The table lists band gap and ionisation energy for 6 films with (001) faces, calculated with LDA in VASP. The crystal structures were relaxed beforehand with HSE06.

| crystal | crystal structure | film | band gap (eV) | ionisation energy (eV) |
|---|---|---|---|---|
| TlCl(001) | rock salt | 9.5 Å | 2.63 | 5.818 |
| Ca2PN3(001) | Cmce | 16.8 Å | 2.54 | 4.455 |
| Sr5TeSe4(001) | I4/m | 12.6 Å | 2.01 | 4.769 |
| Bi2SO2(001) | Pnnm | 7.6 Å | 1.64 | 5.243 |
| GeN2(001) | Pa-3 | 9.4 Å | 1.26 | 5.332 |
| RhSbS(001) | P2_13 | 12.0 Å | 0.24 | 5.091 |

Sorting by the ionisation energy leaves the band gap without a clear pattern. The highest ionisation energy belongs to TlCl(001) (5.818 eV), the lowest to Ca2PN3(001) (4.455 eV).